## Computed bulk modulus, volume per atom and maximum zone-centre phonon frequency without LO shift for crystals that contain sulfur

The table below lists the bulk modulus, volume per atom and maximum zone-centre phonon frequency without LO shift of 13 crystals that contain sulfur, calculated with SevenNet-0 in SevenNet 0.13.0. Mean atomic masses were taken from the formulas, not from the calculations. Keep in mind that such calculations cannot show whether every one of these crystals can be made, and some are known only on paper.

```json
[
  {"crystal": "Rb4Ni3Pd3S8", "structure": "C2", "bulk modulus (GPa)": 20.9, "volume per atom (Å³)": 24.8, "max. phonon at Γ, no LO shift (cm⁻¹)": 343, "mean atomic mass (u)": 60.8},
  {"crystal": "In2SeS", "structure": "Pmn2_1", "bulk modulus (GPa)": 24.1, "volume per atom (Å³)": 26.9, "max. phonon at Γ, no LO shift (cm⁻¹)": 264, "mean atomic mass (u)": 85.2},
  {"crystal": "Cd4TeSeS2", "structure": "Cm", "bulk modulus (GPa)": 42.4, "volume per atom (Å³)": 29.5, "max. phonon at Γ, no LO shift (cm⁻¹)": 228, "mean atomic mass (u)": 90.0},
  {"crystal": "MgSn4Se2S3", "structure": "Cm", "bulk modulus (GPa)": 44.6, "volume per atom (Å³)": 25.1, "max. phonon at Γ, no LO shift (cm⁻¹)": 228, "mean atomic mass (u)": 75.3},
  {"crystal": "CdAg2GeSe2S2", "structure": "Fmm2", "bulk modulus (GPa)": 46.3, "volume per atom (Å³)": 25.6, "max. phonon at Γ, no LO shift (cm⁻¹)": 318, "mean atomic mass (u)": 77.9},
  {"crystal": "Zn2Cd2SeS3", "structure": "P3m1", "bulk modulus (GPa)": 57.1, "volume per atom (Å³)": 23.9, "max. phonon at Γ, no LO shift (cm⁻¹)": 299, "mean atomic mass (u)": 66.3},
  {"crystal": "MgZn2CdS4", "structure": "P3m1", "bulk modulus (GPa)": 59.4, "volume per atom (Å³)": 22.4, "max. phonon at Γ, no LO shift (cm⁻¹)": 332, "mean atomic mass (u)": 49.5},
  {"crystal": "Sr2TiNbS6", "structure": "P4/mmm", "bulk modulus (GPa)": 61.2, "volume per atom (Å³)": 21.9, "max. phonon at Γ, no LO shift (cm⁻¹)": 368, "mean atomic mass (u)": 50.8},
  {"crystal": "CaGeS2", "structure": "R-3m", "bulk modulus (GPa)": 64.2, "volume per atom (Å³)": 21.8, "max. phonon at Γ, no LO shift (cm⁻¹)": 280, "mean atomic mass (u)": 44.2},
  {"crystal": "Zn3BeS4", "structure": "P3m1", "bulk modulus (GPa)": 72.5, "volume per atom (Å³)": 18.9, "max. phonon at Γ, no LO shift (cm⁻¹)": 575, "mean atomic mass (u)": 41.7},
  {"crystal": "SnPbSO2", "structure": "P4/mmm", "bulk modulus (GPa)": 93.7, "volume per atom (Å³)": 17.4, "max. phonon at Γ, no LO shift (cm⁻¹)": 541, "mean atomic mass (u)": 78.0},
  {"crystal": "Te2SO9", "structure": "Cmmm", "bulk modulus (GPa)": 115.0, "volume per atom (Å³)": 13.5, "max. phonon at Γ, no LO shift (cm⁻¹)": 850, "mean atomic mass (u)": 35.9},
  {"crystal": "HfSnSO2", "structure": "P4/mmm", "bulk modulus (GPa)": 129.2, "volume per atom (Å³)": 17.1, "max. phonon at Γ, no LO shift (cm⁻¹)": 466, "mean atomic mass (u)": 72.3}
]
```

HfSnSO2 has the highest bulk modulus, 129.2 GPa, and Rb4Ni3Pd3S8 the lowest, 20.9 GPa. There is a clear tendency in the table. Crystals whose volume per atom is larger usually have a bulk modulus that is lower. Rb4Ni3Pd3S8 and Cd4TeSeS2 break the rule: Cd4TeSeS2 has a larger volume per atom (29.5 Å³ against 24.8 Å³) and still a higher bulk modulus (42.4 GPa against 20.9 GPa). Mean bulk modulus: 112.6 GPa for the 3 crystals that contain oxygen, 49.3 GPa for all others.